**Maximum shift of a host atom and defect formation energy of point defects in crystals that contain cadmium**

The following table contains maximum shift of a host atom and defect formation energy for 17 point defects in crystals that contain cadmium. The values were calculated with SevenNet 0.13.0 at the SevenNet-0 level.

```
crystal      crystal structure                                                                      defect  max. shift of a host atom (Å)  defect formation energy (eV)
CdS                   wurtzite  S interstitial, −1.6% biaxial strain in the (0001) plane, cell of 37 atoms                           1.12                         2.613
Zn5CdTeSe5                  Cm                                           Se interstitial, cell of 37 atoms                           1.00                         1.465
ZnCdTe2                  P-4m2                                            O interstitial, cell of 33 atoms                           0.89                        -0.342
Cd2SnO4                   Pbam                                           Ti interstitial, cell of 29 atoms                           0.78                         0.008
MgZn3Cd2O6                P3m1                                   O vacancy (site 2 of 6), cell of 35 atoms                           0.53                         3.868
Cd6TeSe3S2                  Pm                                           Cd interstitial, cell of 25 atoms                           0.40                         1.013
BaSrCd4P4                 C2/m                                           Cu interstitial, cell of 31 atoms                           0.34                         0.845
ZnCdRh4O8                F-43m                                                Rh vacancy, cell of 27 atoms                           0.33                         1.470
Zn3CdO4                   P3m1                                                Cd vacancy, cell of 31 atoms                           0.25                         4.149
CdHgS2                     R3m                                                Cd vacancy, cell of 27 atoms                           0.24                         3.108
MgZn2Cd3S6                  Cm                                  Cd vacancy (site 3 of 3), cell of 23 atoms                           0.24                         3.348
CdPbSeS                    R3m                                                Se vacancy, cell of 27 atoms                           0.23                         1.229
Mg2Zn2CdO5                 R3m                           Cd-on-Mg antisite (site 2 of 2), cell of 30 atoms                           0.20                         3.336
CdO                  rock salt                                                Cd vacancy, cell of 31 atoms                           0.14                         0.515
Zn5Cd2Se2S5                R3m                                  Zn vacancy (site 1 of 5), cell of 41 atoms                           0.12                         3.389
Li2CdPd                Heusler                                                Pd vacancy, cell of 31 atoms                           0.11                         1.073
Cd2SeS                    P3m1                            Se-on-S antisite (site 2 of 2), cell of 32 atoms                           0.09                         0.009
```

No systematic connection is found between the maximum shift of a host atom and the defect formation energy of the crystals listed. Averaged over the 3 crystals that contain tellurium, the maximum shift of a host atom is 0.76 Å. For the other crystals the average is 0.34 Å.